### Crystals of four elements and their calculated shear modulus, effective hole mass and transverse speed of sound

For 11 crystals of four elements, the shear modulus, effective hole mass and transverse speed of sound were computed at the PBEsol level with the unnamed code. The results are collected in the table.

\begin{tabular}{lrrrr}
\hline
crystal & structure & shear modulus (GPa) & hole mass (mₑ) & transverse speed of sound (km/s) \\
\hline
LiCSN & R3m & 4.98 & 1.4 & 1.937 \\
SiGeSn2O8 & P1 & 12.13 & 1.5 & 1.845 \\
Mg2Cd2Te3S & Cm & 13.87 & 0.3 & 1.728 \\
ScPSe2S2 & C2 & 15.25 & 1.1 & 2.101 \\
PbSbS2Br & C2/m & 15.73 & 0.7 & 1.662 \\
MgCdHg3S5 & Imm2 & 16.52 & 0.2 & 1.651 \\
Al3Ga2AsP4 & R3m & 46.73 & 0.3 & 3.736 \\
Sc2GaInO6 & P-6m2 & 64.85 & 1.2 & 3.545 \\
Zr3TiCo4Sb4 & P-43m & 84.08 & 1.3 & 3.217 \\
YAlInN3 & P3m1 & 93.95 & 0.7 & 3.822 \\
Sc2AlInN4 & R-3m & 124.07 & 0.6 & 4.737 \\
\hline
\end{tabular}

Where the shear modulus is higher, the transverse speed of sound is, as a rule, higher too. An exception is formed by MgCdHg3S5 and LiCSN: the shear modulus of MgCdHg3S5 (16.52 GPa) is higher than that of LiCSN (4.98 GPa), yet its transverse speed of sound (1.651 km/s) is lower than that of LiCSN (1.937 km/s).